The table below gives the minimum direct gaps of 7 crystals of space group I-4m2 that contain arsenic, calculated with PBEsol0 in VASP. The crystal structures had been relaxed beforehand with PBEsol. I should add that the mean atomic mass comes from the formula, not from the calculations.

| crystal | minimum direct gap (eV) | mean atomic mass (u) |
|---|---|---|
| In5SbAs2P2 | 0.966 | 90.8 |
| Ga3Sb2As | 1.251 | 87.9 |
| Ga3SbAs2 | 1.397 | 80.1 |
| B5SbAs2P2 | 1.663 | 38.8 |
| Ga5SbAs2P2 | 1.934 | 68.2 |
| Al5SbAs2P2 | 2.309 | 46.8 |
| Ga3As2P | 2.322 | 65.0 |

The mean atomic mass and the minimum direct gap tend to move in opposite directions: crystals with a higher mean atomic mass mostly show a smaller minimum direct gap. An exception can be seen in Ga3As2P, whose mean atomic mass (65.0 u) is higher than that of B5SbAs2P2 (38.8 u), while its minimum direct gap (2.322 eV) is larger than that of B5SbAs2P2 (1.663 eV). In the table, Ga3As2P has the largest minimum direct gap and In5SbAs2P2 the smallest minimum direct gap, with values of 2.322 eV and 0.966 eV respectively. Down the group, the minimum direct gap does not change monotonically, as the series B5SbAs2P2 1.663 eV, Al5SbAs2P2 2.309 eV, Ga5SbAs2P2 1.934 eV, In5SbAs2P2 0.966 eV shows.